## Sheets that contain hafnium compared by work function and maximum atomic spin moment

We start from 7 sheets that contain hafnium. For each of them the table gives the work function and maximum atomic spin moment, calculated at the PBE+D3(BJ) level with VASP.

| crystal | form | work function (eV) | max. spin moment of an atom (μB) |
|---|---|---|---|
| Hf2VS6 | single layer | 5.896 | 1.00 |
| HfVS4 | 4 layers | 5.830 | 1.04 |
| Hf2VSe6 | single layer | 5.426 | 1.22 |
| HfVSe4 | 2 layers | 5.366 | 1.23 |
| HfTaVSe6 | 2 layers | 5.079 | 1.52 |
| ZrHfVTe6 | 2 layers | 4.872 | 1.50 |
| HfVTe4 | single layer | 4.798 | 1.50 |

- In most cases, the crystal with the larger maximum atomic spin moment has the smaller work function.
- Compare HfTaVSe6 with HfVTe4. Although HfTaVSe6 has the larger maximum atomic spin moment of the two (1.52 μB against 1.50 μB), its work function of 5.079 eV is larger than the 4.798 eV of HfVTe4.
- No crystal in the table exceeds HfTaVSe6 in maximum atomic spin moment (1.52 μB), and none falls below Hf2VS6 (1.00 μB).